Calculated values of volume per atom, density and formation energy for crystals of two elements

For 12 crystals of two elements, we calculated the volume per atom, density and formation energy with MACE-MPA-0, using MACE. The results are given below.

| crystal | structure | volume per atom (Å³) | density (g/cm³) | formation energy (eV/atom) |
|---|---|---|---|---|
| Mg2Ni | antifluorite | 19.6 | 3.03 | 0.0411 |
| LiCd | R-3m | 19.7 | 5.03 | −0.1679 |
| Sc5Sn3 | P6_3/mcm | 23.6 | 5.10 | −0.6918 |
| Ta2O5 | Pbam | 17.4 | 6.03 | −2.9621 |
| ZrV3 | Fm-3m | 15.6 | 6.50 | 0.2137 |
| CaTl | CsCl type | 29.7 | 6.84 | −0.4515 |
| Ni3Se4 | C2/m | 17.0 | 6.88 | −0.2801 |
| In3Pd | Immm | 23.4 | 8.00 | −0.2493 |
| Rh3Mo2 | P-3m1 | 14.8 | 11.25 | 0.0946 |
| CoRu7 | Im-3m | 14.0 | 11.36 | 0.5712 |
| RhRu5 | P-6m2 | 13.9 | 12.11 | 0.0065 |
| Pt2W | I4/mmm | 15.9 | 19.92 | −0.2129 |

Crystals with a larger volume per atom tend to have a lower formation energy. Mg2Ni departs from this trend. Its volume per atom is larger than that of Pt2W (19.6 Å³ against 15.9 Å³), yet its formation energy is higher (0.0411 eV/atom against −0.2129 eV/atom). LiCd and Ni3Se4 likewise do not follow the tendency. The volume per atom is larger for LiCd (19.7 Å³) than for Ni3Se4 (17.0 Å³), whereas the formation energy is higher for LiCd (−0.1679 eV/atom) than for Ni3Se4 (−0.2801 eV/atom). The volume per atom spans from 13.9 Å³ for RhRu5 to 29.7 Å³ for CaTl.